# Table of crystals that contain germanium with computed minimum direct gap and effective hole mass

For 11 crystals that contain germanium, we calculated minimum direct gap and effective hole mass with PBE as implemented in CP2K 2026.2, and the results are collected below. The crystal structures had been relaxed beforehand, using PBEsol.

| crystal | minimum direct gap (eV) | hole mass (mₑ) |
|---|---|---|
| Sr3GeSe4 (Pm-3m) | 1.048 | 0.15 |
| Zr2TiGe3O9 (Amm2) | 2.744 | 0.78 |
| MgGe2SnN4 (Cm) | 1.426 | 0.80 |
| GePN3 (Amm2) | 1.130 | 0.85 |
| Si4GePbN8 (Pm) | 1.933 | 1.58 |
| Ti2SiGeN4O2 (P1) | 2.533 | 1.76 |
| SiGeO4 (P6_3) | 4.466 | 2.10 |
| Mg2SiGeO6 (R3) | 4.765 | 2.26 |
| SiGeSn2O8 (P3m1) | 1.672 | 2.32 |
| Li8SiGeO8 (Amm2) | 4.633 | 2.77 |
| Si2GeSnO8 (C2) | 3.455 | 3.05 |

- At one end of the minimum direct gap range we find Mg2SiGeO6 with 4.765 eV, and at the other end Sr3GeSe4 with 1.048 eV.
- There is a clear tendency in the table for a larger effective hole mass to come with a larger minimum direct gap.
- The tendency does not hold for SiGeSn2O8 and Zr2TiGe3O9. The effective hole mass is 2.32 mₑ for SiGeSn2O8 and 0.78 mₑ for Zr2TiGe3O9, while the minimum direct gap is 1.672 eV and 2.744 eV respectively, so the minimum direct gap of SiGeSn2O8 is smaller.
- If we split the table, the 7 crystals that contain oxygen average 3.467 eV in minimum direct gap, the remaining ones 1.384 eV.